The following table holds the density and Young's modulus of 12 crystals that contain hafnium. The values come from calculations in MACE 0.3.16 with MACE-MPA-0.

```
crystal     structure  density (g/cm³)  Young's modulus (GPa)
HfSiGeSnO8         C2              3.8                  30.56
Hf3Si3N8          P-6              6.5                  53.41
HfNb             C2/m             11.2                  75.11
HfV2NiSi4          Pm              6.8                 126.53
Hf2VNi         P4/mmm             11.4                 128.82
HfTiS2O2         Cmmm              5.7                 130.20
HfVO4              Pc              7.4                 178.03
HfTa3NbC5          Cm             12.1                 188.15
ZrHf2Cr2N5        R3m              9.8                 293.04
Hf3NbN4          Pmmm             12.3                 300.76
Zr2Hf3N5         R-3m             11.0                 335.94
Hf3C2N         I4/mmm             13.1                 497.41
```

Of all entries, Hf3C2N has the highest density (13.1 g/cm³) and HfSiGeSnO8 the lowest density (3.8 g/cm³). In most cases, a higher Young's modulus goes with a higher density.

Compared with HfNb, HfTiS2O2 has a higher Young's modulus (130.20 GPa against 75.11 GPa) but a density that is lower (5.7 g/cm³ against 11.2 g/cm³). This pair runs against the tendency. Likewise, ZrHf2Cr2N5 has a higher Young's modulus than Hf2VNi (293.04 GPa against 128.82 GPa) and still shows a lower density (9.8 g/cm³ against 11.4 g/cm³). The Young's modulus of Hf2VNi, 128.82 GPa, is close to that of HfTiS2O2, 130.20 GPa. Their densities differ clearly: 11.4 g/cm³ against 5.7 g/cm³. The mean density is 5.6 g/cm³ among the 3 crystals that contain oxygen and 10.5 g/cm³ among the others. Not all of these crystals are necessarily possible to make. Calculations of this type cannot decide that, and some exist only on paper.